**Calculated band gap and ionisation energy for films with (11-20) faces**

Logged here are 10 films with (11-20) faces with their band gap and ionisation energy, computed at the PBE0 level using the unnamed plane-wave code. The geometries used here come from an earlier relaxation with PBE.

```
crystal	crystal structure	film	band gap (eV)	ionisation energy (eV)
Sc2SeC(11-20)	R3m	7.6 Å	2.393	4.60
Si5Sn(11-20)	P3m1	6.0 Å, H-capped	2.801	5.61
In2CS(11-20)	R3m	7.7 Å	1.796	5.63
Ga5As2P3(11-20)	R3m	5.9 Å	1.686	6.00
Ga2InAs2P(11-20)	P3m1	4.1 Å	2.992	6.09
Zn2Cd2Te3Se(11-20)	R3m	11.1 Å	2.721	6.18
Cd3Hg2SeS4(11-20)	R3m	8.5 Å	2.649	6.71
MgAlInO4(11-20)	R3m	8.3 Å	3.994	7.07
MgTiO3(11-20)	R-3	10.2 Å	5.268	8.28
KYF4(11-20)	R-3m	8.1 Å	8.980	9.56
```

For band gap, the extremes are KYF4(11-20) at 8.980 eV and Ga5As2P3(11-20) at 1.686 eV, the former being the largest and the latter the smallest in the set. There is a general tendency in the table for a higher ionisation energy to go with a larger band gap, although it does not hold for every pair. Ga5As2P3(11-20) goes against this: its ionisation energy is higher than that of Sc2SeC(11-20) (6.00 eV against 4.60 eV), yet its band gap is smaller (1.686 eV against 2.393 eV).